Point defects in crystals that contain carbon compared by defect formation energy, outward shift of the neighbours and maximum shift of a host atom

The following table gathers the defect formation energy, outward shift of the neighbours and maximum shift of a host atom of 9 point defects in crystals that contain carbon. All values come from calculations with PBEsol, carried out in GPAW 26.7.0.

| crystal | crystal structure | defect | defect formation energy (eV) | mean outward shift of neighbours (Å) | max. shift of a host atom (Å) |
|---|---|---|---|---|---|
| Ga2CS | R3m | S-on-C antisite, cell of 28 atoms | −0.69 | 0.4 | 0.4 |
| Si4GeC3 | P-43m | Si-on-C antisite, cell of 32 atoms | 0.41 | 0.3 | 0.3 |
| B2CS | R3m | S-on-C antisite, cell of 28 atoms | 1.31 | 0.3 | 0.3 |
| ScNbC2 | R-3m | Sc vacancy, +1% biaxial strain in the (0001) plane, cell of 27 atoms | 8.21 | 0.1 | 0.1 |
| Si2Ge3C | Imm2 | C vacancy, cell of 29 atoms | −0.74 | 0.0 | 0.4 |
| TiSi4C5 | P3m1 | C vacancy (site 3 of 5), cell of 39 atoms | 1.63 | −0.1 | 0.1 |
| MoSi3C4 | P3m1 | C vacancy (site 1 of 4), cell of 31 atoms | 0.72 | −0.1 | 0.2 |
| SiGe2C | P-4m2 | C-on-Si antisite, cell of 32 atoms | 0.59 | −0.3 | 0.3 |
| Si3C | P3m1 | C-on-Si antisite (next to 1 C), cell of 36 atoms | 0.22 | −0.4 | 0.4 |

For these crystals, knowing the outward shift of the neighbours tells us little about the maximum shift of a host atom, since the two are not clearly related here. Of the crystals in the table, the S-on-C antisite in Ga2CS has the largest outward shift of the neighbours, 0.4 Å, and the C-on-Si antisite in Si3C the smallest, −0.4 Å.

Here the defects are neutral, and any atoms added or removed are exchanged with the pure elements when computing their energies.